Calculated effective electron masses for crystals of space group P6_3/mmc

For this table we calculated the effective electron masses of 6 crystals of space group P6_3/mmc, using LDA (VWN) as implemented in FLEUR. Before these calculations, the crystal structures had been relaxed with PBEsol. The mean atomic mass is not a calculated result. It follows directly from the formula.

| crystal | mean atomic mass (u) | electron mass (mₑ) |
|---|---|---|
| ScAlO3 | 24 | 0.7 |
| C | 12 | 0.4 |
| GaBiO3 | 65 | 0.3 |
| ScInO3 | 42 | 0.3 |
| LiBC | 10 | 0.2 |
| LiInC | 45 | 0.1 |

The largest effective electron mass in this set belongs to ScAlO3 (0.7 mₑ). The smallest belongs to LiInC (0.1 mₑ). In this table, mean atomic mass and effective electron mass do not appear to be related in any clear way. If you split the table, the 3 crystals that contain oxygen come to a mean effective electron mass of 0.4 mₑ, compared with 0.2 mₑ for the rest.